For each of 11 films that contain magnesium, the table gives the band gap and ionisation energy, computed with PBE using the CP2K code. Before any of these values were calculated, the structures were relaxed using LDA.

| crystal | crystal structure | film | band gap (eV) | ionisation energy (eV) |
|---|---|---|---|---|
| Mg4SiGe(101) | P4/mmm | 14.5 Å | 0.343 | 3.2 |
| MgCd3O4(110) | – | 14 Å, Mg at the surface | 0.466 | 5.1 |
| MgSnTeS(11-20) | R3m | 18.3 Å | 0.469 | 4.1 |
| MgSnSeS(11-20) | R3m | 7.8 Å | 1.315 | 4.8 |
| MgZn2O3(11-20) | P3m1 | 6.4 Å | 1.885 | 5.7 |
| MgZnO2(010) | Cm | 6.5 Å | 2.174 | 5.7 |
| MgGeO3(11-20) | R-3 | 9.8 Å | 2.764 | 6.9 |
| MgTi2O5(001) | Cmcm | 4.9 Å | 2.782 | 5.9 |
| Mg2SeS(11-20) | R3m | 14.2 Å | 2.881 | 6.4 |
| MgSnO3(0001) | R-3 | 18.6 Å | 3.126 | 6.0 |
| MgSiO3(10-11) | R-3 | 7.8 Å | 3.331 | 5.4 |

Of all the crystals here, MgGeO3(11-20) has the highest ionisation energy, at 6.9 eV, and Mg4SiGe(101) the lowest ionisation energy, at 3.2 eV. A larger band gap tends to go with a higher ionisation energy in this table. One pair that breaks the pattern is MgSiO3(10-11) and MgGeO3(11-20). Although MgSiO3(10-11) has a larger band gap (3.331 eV, compared with 2.764 eV for MgGeO3(11-20)), its ionisation energy is lower (5.4 eV, compared with 6.9 eV). The 7 crystals that contain oxygen have a mean ionisation energy of 5.8 eV, against 4.6 eV for the rest.